My calculations with optB88-vdW in SIESTA gave the longitudinal speed of sound and density of the 9 crystals with the fcc structure shown in the table.

```
crystal,longitudinal speed of sound (km/s),density (g/cm³)
Ir,5.22,21.753
Au,3.16,18.225
Pd,4.44,11.511
La,2.77,6.430
Ru,6.74,12.019
Ni,6.25,9.066
Al,5.89,2.654
Pt,3.84,20.535
Pm,3.13,7.273
```

For these crystals, knowing the density does not tell me much about the longitudinal speed of sound. The density ranges from 2.654 g/cm³ for Al to 21.753 g/cm³ for Ir.